Below are calculated values for 13 point defects in crystals that contain copper. The table gives the distance to the site's neighbours and change in volume per atom, computed with PET-MAD-S 1.6 in UPET.

```
crystal	crystal structure	defect	mean distance to neighbours (Å)	change in volume (%)
GaCuSe2	I-42d	O-doped, cell of 40 atoms	2.2933	-1.984
Cu3Au3Sn2	Amm2	16.7% Ag	2.9045	-0.355
AlCuGe2P4	I-4	Zn-doped, cell of 32 atoms	2.3578	-0.295
Cu2S	P4_32_12	6.25% P	2.2619	-0.022
Cu4SnN4	P-43m	C-doped, cell of 36 atoms	2.0325	0.179
Cu3Ag3Sn2	Pmm2	Cd-doped, −0.75% biaxial strain in the (100) plane, cell of 32 atoms	2.8739	0.610
Cu3Se2	P-42_1m	Zn-doped, cell of 30 atoms	2.5757	0.914
Cu2ZnSnS4	I-4	25% Cl	2.6366	1.342
Nb2Al5Cu2Rh5	P4mm	10% Sn	2.6688	1.643
Al6CoNiCu2	P3m1	Au-doped, cell of 30 atoms	2.6580	1.699
Al6Cu2Ru	Cmmm	4.17% Pb	2.6378	1.855
In2Cu2Se3S	C2	16.7% Cl	2.8976	2.482
GaInCu2O4	P-3m1	Sn-doped, cell of 32 atoms	2.1174	2.893
```

Of all crystals in the table, Cu3Au3Sn2 with 16.7% Ag has the largest distance to the site's neighbours and C-doped Cu4SnN4 the smallest. The distance to the site's neighbours does not follow the change in volume per atom in any clear way here.